**Comparing crystals of space group I4/mmm by mean nearest-neighbour distance and density**

Using PET-MAD-S 1.6 in UPET 0.3.1, we calculated the mean nearest-neighbour distance and density of 11 crystals of space group I4/mmm, and the results are collected in the table below. The figure for mean atomic mass is no product of the calculations: the formula fixes it.

```
crystal       mean atomic mass (u)  mean nearest-neighbour distance (Å)  density (g/cm³)
AuPt2                       195.71                                 2.79            20.17
Cr2Tl                       102.79                                 2.58            11.12
ZrHf2C3                      80.71                                 2.32            10.54
Nb7W                        104.27                                 2.84             9.67
Zn3Ru                        74.30                                 2.62             9.22
CaAu2Si2                     98.04                                 2.61             8.58
Pb4Se3S                     137.22                                 3.04             7.89
Co2NiSi6                     38.34                                 2.29             5.06
Cs2AgBiI2Br4                115.61                                 3.10             4.91
Li2AgF3                      29.79                                 2.00             4.21
Na3ScI4F2                    65.95                                 2.58             2.52
```

As a loose trend, the mean atomic mass is higher in those crystals whose mean nearest-neighbour distance is larger. One pair that breaks the pattern is Zn3Ru and Cr2Tl. Although Zn3Ru has a larger mean nearest-neighbour distance (2.62 Å, compared with 2.58 Å for Cr2Tl), its mean atomic mass is lower (74.30 u, compared with 102.79 u).